## Volume per atom and density of crystals of space group P2/m

For 14 crystals of space group P2/m I have computed the volume per atom and density with r2SCAN, using the unnamed plane-wave code. The results are collected in the table below. I have included the mean atomic mass for reference. It is taken from the formula, not computed.

\begin{tabular}{lrrr}
\hline
crystal & mean atomic mass (u) & volume per atom (Å³) & density (g/cm³) \\
\hline
InAg & 111.3 & 20.75 & 8.9 \\
NaLaZrTiO6 & 39.7 & 12.63 & 5.2 \\
LiLaZrTiO6 & 38.1 & 12.46 & 5.1 \\
KLaZrTiO6 & 41.3 & 13.02 & 5.3 \\
Zr2Ti2Al3Ga & 53.6 & 17.58 & 5.1 \\
CsRbBi2F8 & 65.7 & 19.07 & 5.7 \\
Zr2HfN3 & 67.2 & 11.91 & 9.4 \\
In4Ni7Au & 88.9 & 14.03 & 10.5 \\
ZrTiN2 & 41.8 & 10.81 & 6.4 \\
ZrTi3O8 & 30.2 & 11.00 & 4.6 \\
WMo3 & 117.9 & 15.71 & 12.5 \\
SiGe3 & 61.5 & 22.04 & 4.6 \\
NaW2S4 & 74.1 & 19.36 & 6.4 \\
NaScZn4N4 & 38.5 & 11.36 & 5.6 \\
\hline
\end{tabular}

There is a tendency, though not a strict one, for the density to increase with the mean atomic mass. I note an exception in SiGe3 and NaScZn4N4. Although SiGe3 has a higher mean atomic mass (61.5 u) than NaScZn4N4 (38.5 u), its density of 4.6 g/cm³ is lower than the 5.6 g/cm³ found for NaScZn4N4. Although its atoms are heavier, SiGe3 is the less dense of the two because they take up more room, with a volume per atom of 22.04 Å³ against 11.36 Å³ for NaScZn4N4.